The surface energy and mean nearest-neighbour distance of 14 films that contain cobalt were computed with SevenNet-0 in SevenNet. The table collects the results.

\begin{tabular}{lrrrr}
\hline
crystal & crystal structure & film & surface energy (J/m²) & mean nearest-neighbour distance (Å) \\
\hline
FeCo(110) & CsCl type & 11.9 Å & 1.992 & 2.4398 \\
ZnCo3Si5(11-20) & P3m1 & 7.6 Å & 1.085 & 2.2835 \\
Al4Co3Ru(110) & P4/mmm & 8.1 Å & 2.186 & 2.4348 \\
CoCu4(100) & C2/m & 10.9 Å & 1.503 & 2.4853 \\
AlCo(001) & P2\_13 & 9.1 Å & 2.100 & 2.3634 \\
MnCoNiPt(110) & Pmm2 & 4.3 Å & 1.294 & 2.4183 \\
CoNiAs2(001) & Pnnm & 12.7 Å & 0.942 & 2.3396 \\
FeCoNi2B2(110) & Fmm2 & 7.3 Å & 2.138 & 2.0202 \\
Al2CoNi(110) & P4/mmm & 8.2 Å & 1.468 & 2.4213 \\
CoMoSi(110) & half-Heusler & 9.8 Å & 1.547 & 2.3097 \\
MnCo2Ni(110) & Pmm2 & 4.1 Å & 1.538 & 2.4046 \\
Al6Co2NiRu3(10-10) & P-3m1 & 3.6 Å & 2.380 & 2.3708 \\
CoNiSi2(001) & P2\_1 & 17.9 Å & 0.907 & 2.3103 \\
BeFeCoSi(110) & F-43m & 5.6 Å & 2.080 & 2.2861 \\
\hline
\end{tabular}

At 2.380 J/m², the surface energy of Al6Co2NiRu3(10-10) is the highest in the set. The surface energy of CoNiSi2(001) is the lowest, at 0.907 J/m². We find no clear link between the surface energy and the mean nearest-neighbour distance here. Crystals that contain aluminium (4 of them) have a mean surface energy of 2.034 J/m², compared with 1.503 J/m² for the others.